Worked example: degree of spin polarisation near the Fermi level, density of states near the Fermi level and net spin moment per atom of crystals of three elements

We begin with a table of 9 crystals of three elements, giving the degree of spin polarisation near the Fermi level, density of states near the Fermi level and net spin moment per atom of each as calculated with LDA in the program GPAW 26.7.0. Before these calculations were made, each structure was relaxed using PBE+D3(BJ).

| crystal | structure | degree of spin polarisation (%) | DOS within 0.2 eV of the Fermi level (states/eV per atom) | net moment per atom (μB) |
|---|---|---|---|---|
| VSnSe4 | C2/m | 12 | 0.606 | 0.1 |
| VBiS4 | P-6m2 | 21 | 0.840 | 0.1 |
| NbVSe4 | P-6m2 | 12 | 0.783 | 0.1 |
| NiIrCl6 | C2 | 81 | 0.644 | 0.1 |
| TiVTe4 | P2/m | 33 | 0.680 | 0.2 |
| VPtS4 | P2/m | 72 | 0.440 | 0.2 |
| VPt2Te6 | C2/m | 50 | 0.622 | 0.2 |
| VSnTe4 | P3m1 | 54 | 0.793 | 0.2 |
| ScVI6 | P-31m | 100 | 0.768 | 0.2 |

No crystal in the table exceeds the density of states near the Fermi level of VBiS4, which is 0.840 states/eV per atom, and none falls below that of VPtS4, which is 0.440 states/eV per atom. Knowing the density of states near the Fermi level of a crystal in this table tells us little about its net spin moment per atom. NbVSe4 and ScVI6 have almost the same density of states near the Fermi level, 0.783 states/eV per atom and 0.768 states/eV per atom, but clearly different net spin moments per atom: 0.1 μB and 0.2 μB.